## Worked example: density and volume per atom of crystals that contain silver

This exercise uses 15 crystals that contain silver. Their density and volume per atom come from calculations with PET-OMAD-S in UPET.

<table>
<tr><th>crystal</th><th>structure</th><th>density (g/cm³)</th><th>volume per atom (Å³)</th></tr>
<tr><td>Rb3AgBr4</td><td>Pm-3m</td><td>4.016</td><td>35.35</td></tr>
<tr><td>NbAg3S4</td><td>P-43m</td><td>4.284</td><td>26.39</td></tr>
<tr><td>Ag3AsSe3</td><td>R3c</td><td>6.783</td><td>22.22</td></tr>
<tr><td>LiAgSb2</td><td>P4/nmm</td><td>7.007</td><td>21.23</td></tr>
<tr><td>CuAgAs2S2</td><td>Pmn2_1</td><td>5.147</td><td>20.72</td></tr>
<tr><td>YSc3Ag4</td><td>Im-3m</td><td>6.713</td><td>20.26</td></tr>
<tr><td>LuInAg2</td><td>Heusler</td><td>10.577</td><td>19.84</td></tr>
<tr><td>AgAuSn</td><td>R3m</td><td>11.874</td><td>19.74</td></tr>
<tr><td>Al3Ag3AuSb</td><td>Pmm2</td><td>8.305</td><td>18.08</td></tr>
<tr><td>MgSc2AlAg4</td><td>P4/mmm</td><td>6.683</td><td>17.79</td></tr>
<tr><td>ZrAgGe2</td><td>P4/nmm</td><td>8.156</td><td>17.53</td></tr>
<tr><td>Mg4Ag3Au</td><td>Im-3m</td><td>7.321</td><td>17.52</td></tr>
<tr><td>AgW</td><td>Pmma</td><td>15.159</td><td>15.98</td></tr>
<tr><td>ZnCuAg</td><td>Imma</td><td>8.675</td><td>15.11</td></tr>
<tr><td>Cu3Ag</td><td>I4/mmm</td><td>9.763</td><td>12.69</td></tr>
</table>

The density ranges from 4.016 g/cm³ for Rb3AgBr4 to 15.159 g/cm³ for AgW. As a rule, the density is lower in the crystals whose volume per atom is larger. The rule is not strict. Compare LuInAg2 and Mg4Ag3Au. The volume per atom is larger for LuInAg2, 19.84 Å³ against 17.52 Å³. Still, the density of LuInAg2 is higher, 10.577 g/cm³ against 7.321 g/cm³. Why is LuInAg2 denser than Mg4Ag3Au, although it has the larger volume per atom? Its atoms are heavier on average: 126.38 u against 77.22 u. Density is the mean atomic mass divided by the volume per atom, so this explains the result.